The band gaps of crystals that contain nitrogen

We calculated the band gaps of 10 crystals that contain nitrogen with r2SCAN, using the unnamed code, and collect the results here. The column with the mean atomic mass needs no calculation, since it follows from the formula.

| crystal | mean atomic mass (u) | band gap (eV) |
|---|---|---|
| AsN (CsCl type) | 44.5 | 0.0 |
| Ta2N (rutile) | 125.3 | 0.0 |
| Hf2N (rutile) | 123.7 | 0.0 |
| TaN (zinc blende) | 97.5 | 0.0 |
| InGaN2 (P3m1) | 53.1 | 0.7 |
| GaN (I4mm) | 41.9 | 0.7 |
| LaN (P4/nmm) | 76.5 | 1.9 |
| GaN (Cmm2) | 41.9 | 2.0 |
| AgNO3 (R3c) | 34.0 | 2.2 |
| BN (Amm2) | 12.4 | 4.8 |

On the whole, a higher mean atomic mass goes with a smaller band gap, but not in every case. One exception is LaN, with a mean atomic mass of 76.5 u and a band gap of 1.9 eV, compared with AsN, with a mean atomic mass of 44.5 u and a band gap of 0.0 eV. Its mean atomic mass is higher, but its band gap is larger.